Calculations with r2SCAN in the unnamed code give the band gap and formation energy for the 12 crystals of space group P3m1 that contain selenium in the table below.

```
crystal     band gap (eV)  formation energy (eV/atom)
Hg3TeSe2             0.00                      -0.222
Cu3SeS2              0.00                      -0.251
Ni3Cu3SeS5           0.00                      -0.260
ZnCdHgSe3            0.41                      -0.592
Cd3Te2Se             0.73                      -0.616
BeCd2Se3             1.40                      -0.711
Cd6Se5S              1.12                      -0.769
Zn6TeSeS4            0.69                      -0.852
Ba3SiSe              0.63                      -0.966
MgCd2Se3             1.47                      -0.995
Mg6TeSeS4            1.87                      -1.496
K3NaTeSeO8           3.62                      -1.518
```

As a rule of thumb, a higher formation energy goes with a smaller band gap in this table, with some exceptions. One exception: BeCd2Se3 has a higher formation energy than Ba3SiSe (-0.711 eV/atom against -0.966 eV/atom), while its band gap is larger (1.40 eV against 0.63 eV). The formation energy hardly differs between Mg6TeSeS4 (-1.496 eV/atom) and K3NaTeSeO8 (-1.518 eV/atom). Their band gaps, however, are quite different, 1.87 eV against 3.62 eV.